Crystals that contain oxygen: band gaps

For 12 crystals that contain oxygen, the band gaps were computed at the PBE level in CP2K 2026.2 and are listed here. Structure relaxation had been done in advance, with r2SCAN. The mean atomic mass in the table was taken from the formula, not calculated.

```
crystal     structure  mean atomic mass (u)  band gap (eV)
MgZnCdO3           Cm                    42          0.818
ZrTiO4           Pmma                    34          2.029
Zr2HfTiO8          Cm                    45          2.869
YAlO3        P6_3/mmc                    33          3.735
LiTiSnBiO6         R3                    48          2.138
La2FeBiO6         R-3                    64          0.187
BaSrNb6O12        R3m                    49          0.000
ScAlBi2O6      P4/mmm                    59          0.692
Ge3N2O3        Cmc2_1                    37          1.304
BaSrNb2O6      P4/mmm                    51          0.000
SrZrAl2O6      P4/mmm                    33          1.796
TiSi2O6          C2/c                    22          3.369
```

There was a general trend in the table for the band gap to be smaller when the mean atomic mass was higher. An exception to this was found in Zr2HfTiO8 compared with SrZrAl2O6: 45 u against 33 u for the mean atomic mass, which is higher for Zr2HfTiO8, but 2.869 eV against 1.796 eV for the band gap, which is larger for Zr2HfTiO8. Taking only the 4 crystals that contain titanium gave a mean band gap of 2.601 eV. The other crystals averaged 1.067 eV. Whether all of these crystals can actually be made was not shown by the calculations, and some exist only on paper.